## Table: defect formation energy, outward shift of the neighbours and maximum shift of a host atom for point defects in crystals that contain gold

Runs with r2SCAN in the unnamed plane-wave code give the defect formation energy, outward shift of the neighbours and maximum shift of a host atom of 11 point defects in crystals that contain gold shown below.

| crystal | crystal structure | defect | defect formation energy (eV) | mean outward shift of neighbours (Å) | max. shift of a host atom (Å) |
|---|---|---|---|---|---|
| Th3Au4 | R-3 | Au vacancy (site 3 of 3), cell of 27 atoms | 2.06 | -0.04 | 0.391 |
| LaCuAuGe2 | I-4m2 | Au-on-La antisite, cell of 25 atoms | 4.70 | 0.00 | 0.338 |
| Y3Au4 | R-3 | Au vacancy (site 3 of 3), cell of 27 atoms | 1.90 | -0.02 | 0.305 |
| Cu5AuSn2 | Amm2 | Au vacancy, cell of 31 atoms | 0.38 | -0.09 | 0.237 |
| Cu3Au4PdSn4 | C2/m | Pd-on-Cu antisite (site 1 of 3), cell of 36 atoms | -0.76 | 0.03 | 0.165 |
| CuAuSn2 | P-6m2 | Au vacancy, cell of 31 atoms | 0.78 | -0.11 | 0.133 |
| InAu7O4 | C2/m | Au vacancy (site 4 of 4), cell of 35 atoms | -0.22 | -0.07 | 0.115 |
| Ga2InAu2 | P6_3/mmc | Ga vacancy, cell of 29 atoms | 0.99 | 0.05 | 0.113 |
| AgAu3 | R-3m | Au vacancy (site 4 of 4), cell of 31 atoms | 0.30 | -0.03 | 0.073 |
| RbIn2Au4 | I4/mcm | Au-on-In antisite, cell of 28 atoms | 0.65 | 0.00 | 0.070 |
| AgAu7 | Fm-3m | Au vacancy (next to 12 Au), cell of 31 atoms | 0.49 | -0.06 | 0.063 |

Of all entries, the Au vacancy in CuAuSn2 shows the smallest outward shift of the neighbours, -0.11 Å, and the Ga vacancy in Ga2InAu2 the largest outward shift of the neighbours, 0.05 Å. Knowing the defect formation energy of a crystal here says little about its outward shift of the neighbours.

Each defect is neutral. Atoms removed or added are exchanged with the pure elements.